**Results for crystals with the Heusler structure: lattice parameter a and elastic constant C44**

The following table contains calculated lattice parameter a and elastic constant C44 for 7 crystals with the Heusler structure. The calculations were done with PET-OMAD-S in UPET 0.3.1.

```
crystal  a (Å)  C44 (GPa)
HfGaAu2   6.54       25.3
TiTaCu2   6.12       61.5
LiPd2Pb   6.39       37.5
AlCu2Ru   5.84      115.4
LiNi2Sn   5.92       72.2
LiZn2Au   6.11       62.9
MgZnPd2   6.14       74.4
```

AlCu2Ru has the highest elastic constant C44 in the table, at 115.4 GPa, while the lowest elastic constant C44, 25.3 GPa, belongs to HfGaAu2. There is a general tendency for the elastic constant C44 to be lower when the lattice parameter a is larger. For MgZnPd2 and LiZn2Au, the trend is reversed: MgZnPd2 has the larger lattice parameter a of the two (6.14 Å and 6.11 Å), but the elastic constant C44 of MgZnPd2 (74.4 GPa) is higher than that of LiZn2Au (62.9 GPa).